Crystals of space group P-3m1 that contain nitrogen and their calculated Young's modulus and c-axis lattice thermal conductivity at 300 K

The Young's modulus and c-axis lattice thermal conductivity at 300 K of 7 crystals of space group P-3m1 that contain nitrogen were calculated with PBEsol, using Quantum ESPRESSO, and are collected in the table.

```
crystal  Young's modulus (GPa)  c-axis lattice thermal conductivity at 300 K (W/(m K))
Li2ZrN2                 279.24                                                    7.41
Zr2SN2                  217.37                                                    8.99
Sc2InN3                 310.49                                                    8.70
Al2GaN3                 462.12                                                   16.54
Sc2AlN3                 388.92                                                   21.62
Al2InN3                 377.64                                                   11.81
Sc2GaN3                 300.02                                                    7.88
```

A higher Young's modulus generally goes with a higher c-axis lattice thermal conductivity at 300 K in this set. Sc2GaN3 and Zr2SN2 depart from this tendency. Sc2GaN3 has the higher Young's modulus (300.02 GPa against 217.37 GPa), yet its c-axis lattice thermal conductivity at 300 K (7.88 W/(m K)) is lower than that of Zr2SN2 (8.99 W/(m K)). The mean c-axis lattice thermal conductivity at 300 K is 16.66 W/(m K) among the 3 crystals that contain aluminium and 8.24 W/(m K) among the remainder.